**Formation energy, volume per atom and density for a set of crystals that contain cadmium**

We calculated the formation energy, volume per atom and density of 8 crystals that contain cadmium with PBE in SIESTA 5.4.2 and give the results in the table.

```
crystal,formation energy (eV/atom),volume per atom (Å³),density (g/cm³)
Mg2Zn3CdO6 (R3),-1.8110,13.05,4.8
ZnCd5S6 (P31m),-0.7104,25.16,4.5
Zn4CdSe4S (R3m),-0.6748,23.86,5.0
Cd6TeSeS4 (P3m1),-0.6160,27.79,5.0
CdSn2Te3 (P-3m1),-0.2981,31.95,6.3
Li2Cd4NiPt (R-3m),-0.2981,16.45,9.0
Mg2TlCd (F-43m),0.0414,24.60,6.2
InCd2N (Cmcm),0.2770,20.17,7.3
```

- No crystal here has a formation energy above that of InCd2N, which is 0.2770 eV/atom, and none has one below that of Mg2Zn3CdO6, which is -1.8110 eV/atom.
- In most cases a crystal whose formation energy is higher than another's also has a density that is higher.
- Compare Mg2TlCd and Li2Cd4NiPt: the formation energy is 0.0414 eV/atom for Mg2TlCd and -0.2981 eV/atom for Li2Cd4NiPt, while the density is 6.2 g/cm³ and 9.0 g/cm³. So here the higher formation energy goes with the lower density.
- Taking only the 3 crystals that contain zinc, the mean formation energy comes to -1.0654 eV/atom, against -0.1788 eV/atom for the remaining ones.